## Crystals of space group R-3m: density and lattice parameter a

Using LAMMPS and the Tersoff method, we computed the density and lattice parameter a for 6 crystals of space group R-3m, and the table gathers them in one place. One column is different in kind: the mean atomic mass is simply worked out from the formula of each crystal.

```
crystal  density (g/cm³)  mean atomic mass (u)  a (Å)
Si4Ge                3.0                 36.99   3.87
SiC                  3.1                 20.05   3.12
Si3Ge2               3.6                 45.90   3.90
SiGe                 3.9                 50.36   3.92
Si2Ge3               4.2                 54.81   3.94
SiGe3                4.7                 61.49   3.96
```

Of all the crystals in the table, SiGe3 has the largest lattice parameter a, at 3.96 Å, and SiC has the smallest, at 3.12 Å. Here the lattice parameter a and the mean atomic mass put the crystals in precisely the same order.